For 12 crystals that contain fluorine, we report the density, band gap and volume per atom as obtained from calculations with optB88-vdW, run in CP2K 2026.2. The mean atomic mass is included for reference and comes from the formula, not from the calculations.

```json
[
  {"crystal": "KLi3F4", "structure": "Pm-3m", "density (g/cm³)": 2.26, "band gap (eV)": 6.0, "mean atomic mass (u)": 17, "volume per atom (Å³)": 12.5},
  {"crystal": "Na2ClF", "structure": "P4/mmm", "density (g/cm³)": 2.29, "band gap (eV)": 5.3, "mean atomic mass (u)": 25, "volume per atom (Å³)": 18.2},
  {"crystal": "CsLi3F4", "structure": "Pm-3m", "density (g/cm³)": 2.73, "band gap (eV)": 3.5, "mean atomic mass (u)": 29, "volume per atom (Å³)": 17.4},
  {"crystal": "CsLiF2", "structure": "P4/mmm", "density (g/cm³)": 3.34, "band gap (eV)": 3.9, "mean atomic mass (u)": 44, "volume per atom (Å³)": 22.1},
  {"crystal": "Cd3Br2Cl2F2", "structure": "Fmmm", "density (g/cm³)": 3.82, "band gap (eV)": 2.0, "mean atomic mass (u)": 67, "volume per atom (Å³)": 29.2},
  {"crystal": "Ca2CdSnF8", "structure": "P4mm", "density (g/cm³)": 4.20, "band gap (eV)": 2.5, "mean atomic mass (u)": 39, "volume per atom (Å³)": 15.3},
  {"crystal": "NbSbF8", "structure": "Cmmm", "density (g/cm³)": 4.23, "band gap (eV)": 2.3, "mean atomic mass (u)": 37, "volume per atom (Å³)": 14.4},
  {"crystal": "LiAgF2", "structure": "P4/mmm", "density (g/cm³)": 4.70, "band gap (eV)": 0.4, "mean atomic mass (u)": 38, "volume per atom (Å³)": 13.5},
  {"crystal": "LuF3", "structure": "ReO3 type", "density (g/cm³)": 4.88, "band gap (eV)": 6.2, "mean atomic mass (u)": 58, "volume per atom (Å³)": 19.7},
  {"crystal": "BaBrF", "structure": "P4/nmm", "density (g/cm³)": 5.02, "band gap (eV)": 5.2, "mean atomic mass (u)": 79, "volume per atom (Å³)": 26.0},
  {"crystal": "AuSbF4", "structure": "Cmmm", "density (g/cm³)": 5.87, "band gap (eV)": 0.4, "mean atomic mass (u)": 66, "volume per atom (Å³)": 18.6},
  {"crystal": "CdF2", "structure": "fluorite", "density (g/cm³)": 6.14, "band gap (eV)": 2.9, "mean atomic mass (u)": 50, "volume per atom (Å³)": 13.6}
]
```

Among the crystals listed, the largest volume per atom belongs to Cd3Br2Cl2F2 (29.2 Å³) and the smallest volume per atom to KLi3F4 (12.5 Å³). As a rule, though not without exceptions, the crystals whose mean atomic mass is higher are also those whose volume per atom is larger. One departure from this trend is CdF2: its mean atomic mass of 50 u is higher than that of Na2ClF (25 u), yet its volume per atom, 13.6 Å³, is smaller than the 18.2 Å³ of Na2ClF. With mean atomic masses of 67 u and 66 u, Cd3Br2Cl2F2 and AuSbF4 are almost alike in this respect, yet their volumes per atom differ clearly, at 29.2 Å³ and 18.6 Å³.